Films that contain gallium: mean nearest-neighbour distance and electron affinity

Calculated mean nearest-neighbour distance and electron affinity for 20 films that contain gallium. Method: PBEsol. Code: GPAW.

```
crystal            crystal structure    film  mean nearest-neighbour distance (Å)  electron affinity (eV)
Li2Ga2Se3S(010)                   Cm   3.9 Å                               2.3346                    3.57
AlGa4As5(100)                   Imm2   8.1 Å                               2.4462                    4.08
GaInTe5(100)                     I-4  11.9 Å                               2.6926                    4.38
Ga2GeS(110)                    I-42d  11.9 Å                               2.4145                    4.07
AlGa2Sb3(100)                   Imm2   8.7 Å                               2.6429                    4.08
Al3Ga2InAs6(010)                  Cm  18.3 Å                               2.4644                    4.32
AlGa3SbAs3(010)                   Cm   6.1 Å                               2.4802                    4.91
GaAgAsBr(010)                     Cc  12.5 Å                               2.4730                    4.20
GaIn2SbAs2(11-20)               P3m1   6.5 Å                               2.5804                    4.60
AlGa3Sb4(11-20)                 P3m1   4.3 Å                               2.6022                    3.87
AlGa2Sb2As(100)                 Imm2   8.5 Å                               2.5497                    4.19
Ga4InSb2As3(010)                  Cm   6.3 Å                               2.5147                    4.73
Ga2SbAs(11-20)                   R3m   8.3 Å                               2.5021                    4.01
GaInS3(010)                       Cc   6.7 Å                               2.3429                    4.78
Ga6SbAs5(10-10)                 P31m  18.2 Å                               2.4645                    4.08
AlGaBi2(11-20)                  P3m1   6.7 Å                               2.7301                    4.40
SrAlGaSe4(100)                P4/nbm  11.5 Å                               2.5196                    3.99
BaGa2As2(010)                 P2_1/c   9.9 Å                               2.5742                    2.73
Ga2BSb2As(100)                  Imm2   7.9 Å                               2.2699                    4.39
Al2GaSb2As(100)                 Imm2   8.5 Å                               2.5193                    4.18
```

In this table, mean nearest-neighbour distance does not track electron affinity in any visible way. AlGaBi2(11-20) has the largest mean nearest-neighbour distance in the table, 2.7301 Å. Ga2BSb2As(100) has the smallest, 2.2699 Å.